# Crystals that contain aluminium: calculated formation energy, mean nearest-neighbour distance, elastic constant C44 and elastic constant C11

This table holds the formation energy, mean nearest-neighbour distance, elastic constant C44 and elastic constant C11 that I calculated for 11 crystals that contain aluminium. The calculations were done with PET-OMat-S in UPET 0.3.1.

| crystal | structure | formation energy (eV/atom) | mean nearest-neighbour distance (Å) | C44 (GPa) | C11 (GPa) |
|---|---|---|---|---|---|
| BaAlCuH6 | F-43m | -0.1497 | 1.9408 | 35 | 45 |
| AlCoNiCu | F-43m | -0.1849 | 2.4711 | 125 | 157 |
| Al3CuAs2Se2 | P-4m2 | -0.5457 | 2.4520 | 44 | 120 |
| Al3Ag | I4/mmm | 0.0404 | 2.8824 | 2 | 96 |
| Sc2AlGaN4 | I-4 | -1.2596 | 1.9773 | 95 | 212 |
| Al6Co2Ni | P-3m1 | -0.3480 | 2.4432 | 43 | 169 |
| Al4GaBN6 | P3m1 | -1.0928 | 1.8211 | 104 | 287 |
| Al3B2P5 | R3m | -0.2738 | 2.1407 | 53 | 171 |
| ScAl3N4 | Pm-3m | -1.2945 | 2.1098 | 219 | 387 |
| Al3GaIn2As6 | P3m1 | -0.3443 | 2.5153 | 28 | 104 |
| TiAlNiRu | P4mm | -0.6608 | 2.5856 | 79 | 289 |

In most cases a higher elastic constant C11 goes along with a lower formation energy. Al3B2P5 and Al3CuAs2Se2 are an exception. Al3B2P5 has the higher elastic constant C11 (171 GPa against 120 GPa). Yet its formation energy is higher, at -0.2738 eV/atom against -0.5457 eV/atom.

For the 3 crystals that contain nitrogen, the formation energy averages -1.2156 eV/atom. For all other crystals in the table it averages -0.3084 eV/atom. The highest formation energy in the table belongs to Al3Ag (0.0404 eV/atom), the lowest to ScAl3N4 (-1.2945 eV/atom).